### Computed minimum direct gap, volume per atom and effective electron mass of crystals of space group P2_1/m

The table lists minimum direct gap, volume per atom and effective electron mass for 10 crystals of space group P2_1/m. All values were calculated with PBEsol in VASP 6.6.1.

```
crystal     minimum direct gap (eV)  volume per atom (Å³)  electron mass (mₑ)
SrSnO2                         1.89                20.295                0.95
Si2PbN4                        0.98                12.959                0.41
SiGeSnN4                       1.78                12.993                0.28
BaSrI2F2                       4.01                34.368                0.35
Y2Si2O7                        5.30                12.741                0.47
Cs2HfS3                        1.45                28.482                0.71
K2BiPCO7                       3.95                17.003                1.09
HfGe2N4                        1.83                13.597                0.39
Na2SiSnCO7                     3.23                13.334                0.59
Si2SnN4                        2.30                12.330                0.40
```

The volume per atom and the effective electron mass of these crystals vary independently, as far as the table shows. The volume per atom is largest for BaSrI2F2 and smallest for Si2SnN4, at 34.368 Å³ and 12.330 Å³ respectively. Averaged over the 5 crystals that contain silicon, the volume per atom is 12.871 Å³. The remaining crystals average 22.749 Å³.